Results for crystals that contain carbon: maximum atomic spin moments

Calculations with LAK in VASP provide the maximum atomic spin moments of 6 crystals that contain carbon, which are set out in the table below. Whereas the other quantities were calculated, the mean atomic mass is obtained directly from the formula of each crystal.

```
crystal	structure	max. spin moment of an atom (μB)	mean atomic mass (u)
Hf3VCN3	Amm2	1.9	80
Fe3GeC2	P6_3/mmc	2.8	44
LiCo3C	Pm-3m	1.9	39
TiCrCN	Cm	2.6	31
TiCrCN	P4/mmm	2.7	31
TiCrSiC3	P3m1	2.3	27
```

In this table, the mean atomic mass and the maximum atomic spin moment do not appear to be related in any clear way. The 3 crystals that contain chromium have a mean maximum atomic spin moment of 2.5 μB, while the remaining ones have a mean of 2.2 μB.